For a first look at crystals with the wurtzite structure, the table shows the volume per atom and lattice parameter c of 9 of them, as calculated with r2SCAN+rVV10 in VASP.

```
crystal  volume per atom (Å³)  c (Å)
AlP                    20.393   6.34
AlAs                   22.743   6.58
AlN                    10.351   4.97
GeC                    12.024   5.32
AlSb                   29.325   7.17
SiC                    10.297   5.04
GaAs                   22.538   6.57
InAs                   28.177   7.06
HgSe                   29.271   7.13
```

The volume per atom runs from 10.297 Å³ for SiC up to 29.325 Å³ for AlSb. Crystals with a larger volume per atom mostly have a larger lattice parameter c as well. AlN and SiC go against this. With 10.351 Å³, AlN has the larger volume per atom (for SiC it is 10.297 Å³), but the lattice parameter c of AlN, 4.97 Å, is smaller than that of SiC, 5.04 Å.